## Band gaps computed for a set of crystals of three elements

The table lists 9 crystals of three elements with their band gaps. We calculated these values with PBEsol+SOC, using FLEUR. The geometries come from an earlier relaxation with PBE. The mean atomic mass column requires no calculation. The formula alone determines it.

| crystal | structure | band gap (eV) | mean atomic mass (u) |
|---|---|---|---|
| Sc3InN4 | Cmmm | 0.723 | 38.2 |
| Lu2ScTl9 | P-3m1 | 0.000 | 186.2 |
| Bi2SeO2 | I4/mmm | 0.247 | 105.8 |
| NaAgCl2 | P4/mmm | 1.169 | 50.4 |
| Ta3WC4 | C2/m | 0.000 | 96.8 |
| Bi2TeO2 | I4/mmm | 0.000 | 115.5 |
| In2TeN | R-3m | 0.000 | 92.8 |
| Mg2TeSe | P4/mmm | 0.478 | 63.8 |
| LiAgCl2 | P4/mmm | 1.161 | 46.4 |

A larger band gap usually goes with a lower mean atomic mass in this set. Bi2SeO2 and In2TeN run against this trend. Bi2SeO2 has the larger band gap (0.247 eV against 0.000 eV). Yet its mean atomic mass is higher (105.8 u against 92.8 u).